**Values of band gaps across crystals that contain potassium**

For this entry we calculated the band gaps of 12 crystals that contain potassium, using RPBE as implemented in SIESTA. The atomic positions and cell shapes used here were obtained earlier with PBEsol. The mean atomic mass is not a calculated result. It follows directly from the formula. Expect band gaps from RPBE to be smaller than measured ones in most cases. These results do not show whether all the crystals here can be made. Some of them exist only on paper.

| crystal | structure | band gap (eV) | mean atomic mass (u) |
|---|---|---|---|
| KBi4IO6 | P6/mmm | 2.043 | 91 |
| K2OsBr6 | Fm-3m | 0.000 | 83 |
| KLaIrO4 | I4mm | 0.000 | 62 |
| KLaO2 | P6_3/mmc | 1.255 | 53 |
| KLaHfTiO6 | F-43m | 2.432 | 50 |
| KPd2O3 | R-3m | 0.352 | 50 |
| KLaTiSnO6 | F-43m | 2.932 | 44 |
| KLaTiNbO6 | F-43m | 0.000 | 41 |
| KLaZrTiO6 | F-43m | 2.329 | 41 |
| KNbO3 | P4mm | 1.519 | 36 |
| KNbO3 | R3m | 2.104 | 36 |
| K2GaAgH6 | Fm-3m | 0.000 | 26 |

Knowing the band gap of a crystal here does not tell you much about its mean atomic mass. For the 4 entries that contain titanium, the mean band gap comes to 1.923 eV. For all other entries it is 0.909 eV.